# Crystals of four elements compared by minimum direct gaps

Using LDA in GPAW 26.7.0, minimum direct gaps were calculated for 17 crystals of four elements, and the table gives the results. All structures come from an earlier relaxation with r2SCAN+rVV10, a different method. The mean atomic mass is not a result of the calculations but follows directly from the formula.

| crystal | structure | minimum direct gap (eV) | mean atomic mass (u) |
|---|---|---|---|
| Ge5Sn3Se4S4 | Pm | 1.0 | 72.71 |
| TaSn2BiO6 | Pmm2 | 1.6 | 72.33 |
| GeSnTeS | R3m | 0.4 | 87.75 |
| GeSnSb4Te8 | C2/m | 0.3 | 121.37 |
| GeBi4Te6S | P-3m1 | 0.4 | 142.18 |
| ScNbPb2O6 | Pmm2 | 2.3 | 64.83 |
| NbPb2BiO6 | Pmm2 | 1.5 | 81.23 |
| InGe2SbTe5 | P3m1 | 0.6 | 113.32 |
| WMoTeSe3 | P-3m1 | 1.1 | 107.38 |
| ScGe2BiTe5 | P3m1 | 0.7 | 115.24 |
| GeBi3SbSe7 | P3m1 | 0.3 | 114.51 |
| SnPbSeS | Amm2 | 0.6 | 109.24 |
| SnPbSeS | P-6m2 | 0.4 | 109.24 |
| GeSnBi4Te8 | C2/m | 0.5 | 146.29 |
| ZrSn2Se3S3 | Cm | 0.5 | 73.53 |
| Al2B4As3N3 | Amm2 | 1.1 | 30.33 |
| Sr2TaBiO6 | Pmm2 | 2.2 | 66.12 |

The minimum direct gap and the mean atomic mass tend to move in opposite directions: a crystal whose minimum direct gap is larger usually has a lower mean atomic mass. Compare ScGe2BiTe5 with GeSnTeS: ScGe2BiTe5 has the larger minimum direct gap, 0.7 eV against 0.4 eV, and still its mean atomic mass (115.24 u) is higher than that of GeSnTeS (87.75 u). Taking the 4 crystals that contain oxygen as one group, their mean minimum direct gap is 1.9 eV, against 0.6 eV for the rest.